The gap between filled and empty levels and maximum atomic spin moment of nitrogen vacancies

The table below lists the gap between filled and empty levels and maximum atomic spin moment of 7 nitrogen vacancies, all calculated with PBEsol in GPAW.

```
crystal   crystal structure                                               defect  gap between filled and empty levels (eV)  max. spin moment of an atom (μB)
Si2GeN4                  Pm            N vacancy (site 1 of 8), cell of 27 atoms                                     0.000                             0.158
Ge3N4                 I-43d                          N vacancy, cell of 27 atoms                                     0.000                             0.068
SiGeN2O                  Cm  N vacancy (next to 1 Ge and 2 Si), cell of 29 atoms                                     0.537                             0.162
HfSi5N8                 I-4           N vacancy (next to 3 Si), cell of 27 atoms                                     0.098                             0.177
Si3Ge3N8                 R3  N vacancy (next to 1 Ge and 2 Si), cell of 27 atoms                                     0.177                             0.190
Si3N4                  P31c            N vacancy (site 1 of 4), cell of 27 atoms                                     0.307                             0.201
BN                 wurtzite                          N vacancy, cell of 35 atoms                                     0.000                             0.120
```

On the whole, a larger gap between filled and empty levels goes with a larger maximum atomic spin moment in this table. For the N vacancy in SiGeN2O and the N vacancy in Si3Ge3N8 the tendency does not hold. With 0.537 eV, the gap between filled and empty levels of the N vacancy in SiGeN2O is larger than the 0.177 eV of the N vacancy in Si3Ge3N8, yet its maximum atomic spin moment, 0.162 μB, is smaller than 0.190 μB.